Table of maximum atomic spin moment and distance to the site's neighbours for point defects in crystals that contain zinc

Below are maximum atomic spin moment and distance to the site's neighbours of 13 point defects in crystals that contain zinc. All values were calculated with r2SCAN using VASP.

<table>
<tr><th>crystal</th><th>crystal structure</th><th>defect</th><th>max. spin moment of an atom (μB)</th><th>mean distance to neighbours (Å)</th></tr>
<tr><td>ZnI2O6</td><td>P2_1</td><td>12.5% Si</td><td>0.235</td><td>1.617</td></tr>
<tr><td>ZnSnO3</td><td>R3c</td><td>Al-doped, cell of 40 atoms</td><td>0.090</td><td>1.958</td></tr>
<tr><td>ZnCdO2</td><td>Cm</td><td>12.5% Cu</td><td>0.649</td><td>1.990</td></tr>
<tr><td>MgZnO2</td><td>Cm</td><td>25% Fe</td><td>3.578</td><td>1.994</td></tr>
<tr><td>Mg2ZnO3</td><td>P-6m2</td><td>25% Cu</td><td>0.645</td><td>2.035</td></tr>
<tr><td>Zn2CdO3</td><td>P6_3mc</td><td>N-doped, cell of 36 atoms</td><td>0.488</td><td>2.097</td></tr>
<tr><td>ZnSiO3</td><td>R-3</td><td>In-doped, cell of 40 atoms</td><td>0.098</td><td>2.105</td></tr>
<tr><td>ScZnGaO4</td><td>R3m</td><td>N-doped, cell of 28 atoms</td><td>0.514</td><td>2.136</td></tr>
<tr><td>MgZn2O3</td><td>P2_1/m</td><td>Li-doped, cell of 24 atoms</td><td>0.096</td><td>2.149</td></tr>
<tr><td>ZnIn4CdO8</td><td>F-43m</td><td>6.25% N</td><td>0.497</td><td>2.185</td></tr>
<tr><td>TiZn2O4</td><td>P4_322</td><td>Au-doped, cell of 28 atoms</td><td>0.499</td><td>2.311</td></tr>
<tr><td>MgZn4S5</td><td>R3m</td><td>6.67% P</td><td>0.324</td><td>2.445</td></tr>
<tr><td>ZnS</td><td>P6_3mc</td><td>6.25% Sb</td><td>0.285</td><td>2.694</td></tr>
</table>

Sorting by distance to the site's neighbours gives no recognizable pattern in maximum atomic spin moment. A pair close in distance to the site's neighbours is Al-doped ZnSnO3 and MgZnO2 with 25% Fe (1.958 Å, 1.994 Å). Their maximum atomic spin moments are 0.090 μB and 3.578 μB. The maximum atomic spin moment is largest for MgZnO2 with 25% Fe at 3.578 μB and smallest for Al-doped ZnSnO3 at 0.090 μB.